# Distance to the site's neighbours and change in volume per atom in a set of germanium-doped crystals that contain nitrogen

The following table holds calculated values. It gives the distance to the site's neighbours and change in volume per atom for 9 germanium-doped crystals that contain nitrogen. The calculations used MACE-MPA-0+D3(BJ) in MACE.

\begin{tabular}{lrrrr}
\hline
crystal & crystal structure & defect & mean distance to neighbours (Å) & change in volume (\%) \\
\hline
AlBN2 & P3m1 & Ge-doped, cell of 36 atoms & 1.819 & 3.348 \\
Si3N4 & I-43d & Ge-doped, cell of 28 atoms & 1.840 & 1.486 \\
Zn2GaNO2 & Cmc2\_1 & Ge-doped, cell of 36 atoms & 1.853 & 0.384 \\
Mg2SiSnN4 & C2 & Ge-doped, cell of 32 atoms & 1.882 & 1.459 \\
GaN & zinc blende & Ge-doped, cell of 54 atoms & 1.891 & -0.122 \\
Ga6AsN5 & P31m & Ge-doped, cell of 36 atoms & 1.925 & 0.179 \\
AlBPN & P3m1 & Ge-doped, cell of 36 atoms & 1.933 & 0.072 \\
Sc2AlN3 & Immm & Ge-doped, −1.5\% biaxial strain in the (001) plane, cell of 30 atoms & 2.095 & 0.203 \\
ScAlN2 & C2/m & Ge-doped, cell of 32 atoms & 2.446 & 8.969 \\
\hline
\end{tabular}

The change in volume per atom ranges from −0.122 % for Ge-doped GaN to 8.969 % for Ge-doped ScAlN2. No clear link between the change in volume per atom and the distance to the site's neighbours appears in this table.